# Density and mean nearest-neighbour distance of crystals of space group Amm2 that contain boron

Using UPET 0.3.1 with PET-MAD-S 1.6, I obtained density and mean nearest-neighbour distance for 8 crystals of space group Amm2 that contain boron. These are listed in the table. The mean atomic mass is not a result of the calculations. It follows directly from the formula. Some of these crystals exist only on paper, and calculations like these do not show whether they can all be made.

```
crystal,density (g/cm³),mean nearest-neighbour distance (Å),mean atomic mass (u)
Al3B5C,3.3,1.90,16.33
AlB3SbP3,3.8,2.08,34.26
Al3BAs4,4.0,2.29,48.93
CdCoB2,7.4,2.01,48.24
TaVB2,10.3,2.08,63.38
TaNbB2,10.8,2.15,73.87
Ga2W2BC,11.4,2.23,88.32
AlGaW2B2,11.7,2.17,81.00
```

On the whole, a higher mean atomic mass goes with a larger mean nearest-neighbour distance in this table. An exception is TaNbB2: its mean atomic mass (73.87 u) is higher than that of Al3BAs4 (48.93 u), yet its mean nearest-neighbour distance (2.15 Å) is smaller than that of Al3BAs4 (2.29 Å). Of all the crystals, Al3BAs4 has the largest mean nearest-neighbour distance, at 2.29 Å, and Al3B5C has the smallest, at 1.90 Å.